# Calculated substitution energy and distance to the site's neighbours of point defects in crystals that contain palladium

Using PET-MAD-S 1.6 as implemented in UPET 0.3.1, the substitution energy and distance to the site's neighbours were calculated for 13 point defects in crystals that contain palladium. The results are shown below.

```
crystal     crystal structure                                                                defect  substitution energy (eV)  mean distance to neighbours (Å)
Li4Ga2PdPt                R3m                                            Ge-doped, cell of 32 atoms                       0.0                            2.582
Pd2Si                  I4/mmm   Au-doped, +1.5% biaxial strain in the (001) plane, cell of 24 atoms                       1.2                            2.728
PdIrGe                  P-62m                                            Al-doped, cell of 27 atoms                      -0.6                            2.556
SrPd2Ge2               I4/mmm                                            Si-doped, cell of 25 atoms                      -0.1                            2.458
InPd3                  I4/mmm                                            Pb-doped, cell of 32 atoms                       0.8                            2.864
Cu4Pd                  P4_2/m                                            Li-doped, cell of 40 atoms                      -0.5                            2.609
BaPd2             cubic Laves                                            Cu-doped, cell of 24 atoms                       0.8                            2.736
Pd                        fcc                                            Re-doped, cell of 27 atoms                      -0.2                            2.709
In3Pd2                  P-3m1                                            Sn-doped, cell of 30 atoms                       0.3                            3.032
Ti2Pd                  I4/mmm                                            Nb-doped, cell of 27 atoms                       0.4                            2.954
AuPd                     R-3m  Pt-doped, +0.8% biaxial strain in the (0001) plane, cell of 32 atoms                       0.2                            2.835
Pd6SiGe2                  P-6                                            Al-doped, cell of 27 atoms                      -0.8                            2.535
Ga5Pd                  I4/mcm                                            Zn-doped, cell of 24 atoms                      -0.2                            2.503
```

The distance to the site's neighbours ranges from 2.458 Å for Si-doped SrPd2Ge2 up to 3.032 Å for Sn-doped In3Pd2. On the whole, a larger distance to the site's neighbours goes with a higher substitution energy in this table. Check Sn-doped In3Pd2 and Au-doped Pd2Si for yourself. Sn-doped In3Pd2 has the larger distance to the site's neighbours (3.032 Å, against 2.728 Å for Au-doped Pd2Si), yet its substitution energy (0.3 eV) is lower than that of Au-doped Pd2Si (1.2 eV). We see the same departure from the trend for Al-doped PdIrGe and Si-doped SrPd2Ge2. Although Al-doped PdIrGe has a larger distance to the site's neighbours than Si-doped SrPd2Ge2 (2.556 Å versus 2.458 Å), its substitution energy (-0.6 eV) is lower than that of Si-doped SrPd2Ge2 (-0.1 eV). Au-doped Pd2Si and Re-doped Pd have nearly the same distance to the site's neighbours (2.728 Å and 2.709 Å), but clearly different substitution energies (1.2 eV and -0.2 eV). Splitting the table helps: the 3 crystals that contain germanium average 2.516 Å in distance to the site's neighbours, while the others average 2.755 Å. These are neutral defects. Their energies are for exchange of atoms with the pure elements.